# Computed bulk modulus, shear modulus and elastic constant C13 in crystals of four elements

For 17 crystals of four elements, the bulk modulus, shear modulus and elastic constant C13 were calculated with LDA, using the unnamed code. The values are collected below. The mean atomic mass is read off the formula, so it does not depend on the calculations.

```json
[
  {"crystal": "GaInSeS", "structure": "R3m", "bulk modulus (GPa)": 33.15, "shear modulus (GPa)": 20, "mean atomic mass (u)": 73.9, "C13 (GPa)": 14.10},
  {"crystal": "Ag2GePbO4", "structure": "P-3m1", "bulk modulus (GPa)": 108.15, "shear modulus (GPa)": 25, "mean atomic mass (u)": 69.9, "C13 (GPa)": 106.98},
  {"crystal": "Cs2RbTaS8", "structure": "I-42m", "bulk modulus (GPa)": 24.27, "shear modulus (GPa)": 11, "mean atomic mass (u)": 65.7, "C13 (GPa)": 9.83},
  {"crystal": "Cs2RbTaO8", "structure": "I-42m", "bulk modulus (GPa)": 39.94, "shear modulus (GPa)": 13, "mean atomic mass (u)": 55.0, "C13 (GPa)": 21.11},
  {"crystal": "Rb2TaNbO6", "structure": "P4/mmm", "bulk modulus (GPa)": 209.21, "shear modulus (GPa)": 134, "mean atomic mass (u)": 54.1, "C13 (GPa)": 89.47},
  {"crystal": "LuAl2BiO6", "structure": "P4/mmm", "bulk modulus (GPa)": 225.29, "shear modulus (GPa)": 143, "mean atomic mass (u)": 53.4, "C13 (GPa)": 137.90},
  {"crystal": "CsRb2TaO8", "structure": "I-42m", "bulk modulus (GPa)": 42.16, "shear modulus (GPa)": 16, "mean atomic mass (u)": 51.1, "C13 (GPa)": 17.51},
  {"crystal": "MgSc4Al2Cd", "structure": "R-3m", "bulk modulus (GPa)": 78.96, "shear modulus (GPa)": 46, "mean atomic mass (u)": 46.3, "C13 (GPa)": 25.04},
  {"crystal": "ScGaIn2O6", "structure": "R3", "bulk modulus (GPa)": 195.35, "shear modulus (GPa)": 76, "mean atomic mass (u)": 44.0, "C13 (GPa)": 131.12},
  {"crystal": "CaTi2PbO6", "structure": "P4/mmm", "bulk modulus (GPa)": 204.76, "shear modulus (GPa)": 110, "mean atomic mass (u)": 43.9, "C13 (GPa)": 121.22},
  {"crystal": "Y2ScGaN4", "structure": "R-3m", "bulk modulus (GPa)": 200.10, "shear modulus (GPa)": 92, "mean atomic mass (u)": 43.6, "C13 (GPa)": 107.75},
  {"crystal": "LaNbGe2O8", "structure": "I-4m2", "bulk modulus (GPa)": 188.17, "shear modulus (GPa)": 65, "mean atomic mass (u)": 42.1, "C13 (GPa)": 127.51},
  {"crystal": "Mg8SiGe2Sn", "structure": "I4/mmm", "bulk modulus (GPa)": 54.23, "shear modulus (GPa)": 43, "mean atomic mass (u)": 40.5, "C13 (GPa)": 26.62},
  {"crystal": "ScAl2BiO6", "structure": "P4/mmm", "bulk modulus (GPa)": 222.65, "shear modulus (GPa)": 134, "mean atomic mass (u)": 40.4, "C13 (GPa)": 132.27},
  {"crystal": "LaYAl2O6", "structure": "P4/mmm", "bulk modulus (GPa)": 225.96, "shear modulus (GPa)": 151, "mean atomic mass (u)": 37.8, "C13 (GPa)": 134.85},
  {"crystal": "LaNbSi2O8", "structure": "I-4m2", "bulk modulus (GPa)": 200.66, "shear modulus (GPa)": 71, "mean atomic mass (u)": 34.7, "C13 (GPa)": 131.67},
  {"crystal": "LaScAl2O6", "structure": "P4/mmm", "bulk modulus (GPa)": 224.99, "shear modulus (GPa)": 135, "mean atomic mass (u)": 33.4, "C13 (GPa)": 129.70}
]
```

In most cases a crystal whose shear modulus is higher than another's also has a bulk modulus that is higher. This does not hold for GaInSeS against Cs2RbTaO8. With 20 GPa its shear modulus is higher than the 13 GPa of Cs2RbTaO8, but its bulk modulus is lower: 33.15 GPa compared with 39.94 GPa. Split by whether they contain caesium, the crystals give mean bulk moduli of 35.46 GPa (the 3 that do) and 169.40 GPa (the rest).